For 12 crystals of space group Cc, the mean nearest-neighbour distance, density and band gap were calculated with PBE in GPAW 26.7.0. The values are collected in the following table.

| crystal | mean nearest-neighbour distance (Å) | density (g/cm³) | band gap (eV) |
|---|---|---|---|
| CO2 | 1.3938 | 3.005 | 7.1 |
| SiC2N4 | 1.4501 | 3.386 | 1.6 |
| SiO2 | 1.6320 | 2.109 | 5.5 |
| SiSnN2O | 1.7534 | 4.143 | 2.2 |
| CuPdIr2B2 | 2.1431 | 13.014 | 0.0 |
| SiGeSnS6 | 2.2200 | 2.947 | 1.6 |
| Li2GeS3 | 2.2849 | 2.420 | 2.4 |
| AgHgAsS3 | 2.3737 | 5.616 | 1.2 |
| Nb4AsP3 | 2.5483 | 6.834 | 0.0 |
| AlAgTeSe | 2.5538 | 5.030 | 1.0 |
| GaIn2As3 | 2.5586 | 5.276 | 0.0 |
| AlGa2Sb3 | 2.6880 | 4.913 | 0.3 |

The mean band gap is 4.9 eV among the 3 crystals that contain oxygen and 0.9 eV among the others. For most pairs of crystals, the one with the larger band gap has the lower density. The trend does not hold for CO2 and Li2GeS3. Although the band gap of CO2 is larger, at 7.1 eV compared with 2.4 eV, its density is higher: 3.005 g/cm³ against 2.420 g/cm³.

As is usual for PBE, the calculated band gaps tend to be smaller than measured values.